Computed values of Debye temperature and entropy at 298 K for crystals that contain boron

VASP 6.6.1 calculations with PBEsol provided the Debye temperature and entropy at 298 K of the 13 crystals that contain boron in the table.

```
crystal            elastic Debye temperature (K)  entropy at 298 K (J/(K·mol of atoms))
AlMoB (Cmcm)                                 705                                   17.2
B3SbAsP (Cm)                                 654                                   15.9
Lu2ZrB6 (R-3m)                               721                                   14.9
Sc2TiB6 (R-3m)                              1160                                   10.4
Sc6InSnB2 (Fm-3m)                            477                                   29.0
Y3ScB8 (P6/mmm)                              850                                   14.4
ZrTa2B6 (R-3m)                               735                                   14.0
BaB6 (Pm-3m)                                 815                                   11.5
Zr2HfB6 (R-3m)                               846                                   12.4
Al3BAs4 (R3m)                                402                                   25.6
NbB (Cmcm)                                   772                                   15.5
Sc3TlB (Pm-3m)                               381                                   32.5
VAlB (Cmcm)                                  827                                   15.5
```

The table shows a tendency for the entropy at 298 K and the Debye temperature to vary in opposite directions. Y3ScB8 departs from this tendency: its entropy at 298 K is higher than that of BaB6 (14.4 J/(K·mol of atoms) against 11.5 J/(K·mol of atoms)), yet its Debye temperature is higher (850 K against 815 K).

VAlB and ZrTa2B6 also run counter to the tendency. Although VAlB has the higher entropy at 298 K, at 15.5 J/(K·mol of atoms) compared with 14.0 J/(K·mol of atoms), its Debye temperature of 827 K is higher than the 735 K of ZrTa2B6. Of the crystals listed, Sc2TiB6 has the highest Debye temperature (1160 K) and Sc3TlB the lowest (381 K).